The values in the table are not measured but calculated: density of states near the Fermi level and work function for 8 films with (100) faces, obtained with r2SCAN in VASP. These calculations start from structures that had already been relaxed with PBEsol.

```
crystal          crystal structure                    film  DOS within 0.2 eV of the Fermi level (states/eV per atom)  work function (eV)
RbHg2(100)                    Imma                   5.3 Å                                                      0.556               2.549
NiAs2(100)                    Pnnm                  11.7 Å                                                      0.291               4.852
MnCrAl2Ge2(100)                  –  8 Å, Cr at the surface                                                      0.510               4.574
TaNb3N4(100)                  Imm2                   5.9 Å                                                      0.599               4.216
VNi3(100)                   I4/mmm                   3.5 Å                                                      1.426               4.868
NbWSi4(100)                   Cmmm                   9.1 Å                                                      0.496               4.163
V3B4(100)                     Immm                   7.4 Å                                                      0.387               4.593
ZrTaIr2Si2(100)             Pmn2_1                   5.8 Å                                                      0.780               4.609
```

In this table, the work function and the density of states near the Fermi level show no clear relation. Looking down the density of states near the Fermi level column, the largest value belongs to VNi3(100) (1.426 states/eV per atom) and the smallest to NiAs2(100) (0.291 states/eV per atom). An almost equal work function does not guarantee a similar density of states near the Fermi level. NiAs2(100) and VNi3(100) have work functions of 4.852 eV and 4.868 eV, yet densities of states near the Fermi level of 0.291 states/eV per atom and 1.426 states/eV per atom.